**Point defects in crystals that contain indium: distance to the site's neighbours and change in volume per atom**

Here we collect the distance to the site's neighbours and change in volume per atom of 10 point defects in crystals that contain indium. Every value was calculated with SevenNet-0, using SevenNet 0.13.0.

| crystal | crystal structure | defect | mean distance to neighbours (Å) | change in volume (%) |
|---|---|---|---|---|
| In | hcp | Hg-doped, cell of 36 atoms | 3.374 | -0.123 |
| AlIn2Sb3 | I-4m2 | S-doped, cell of 30 atoms | 2.687 | -1.391 |
| InMo3Se3 | P6_3/m | Cr-doped, cell of 28 atoms | 2.643 | -0.635 |
| In2AsP | P-4m2 | 6.25% Cd | 2.626 | 0.189 |
| InCuSeS | P3m1 | Zr-doped, cell of 36 atoms | 2.508 | 0.021 |
| InCuSe2 | I-42d | Ga-doped, cell of 32 atoms | 2.491 | -1.504 |
| InCu3O2 | R-3m | Cl-doped, cell of 24 atoms | 2.489 | 6.558 |
| Sc2AlInN4 | C2/m | Ga-doped, cell of 32 atoms | 2.211 | 0.792 |
| AlInO3 | Imma | 16.7% N | 2.105 | 2.353 |
| InF3 | R-3c | Ga-doped, cell of 32 atoms | 1.934 | -3.369 |

The change in volume per atom ranges from -3.369 % for Ga-doped InF3 up to 6.558 % for Cl-doped InCu3O2. We looked for a connection between the change in volume per atom and the distance to the site's neighbours in these data, but there is no clear one.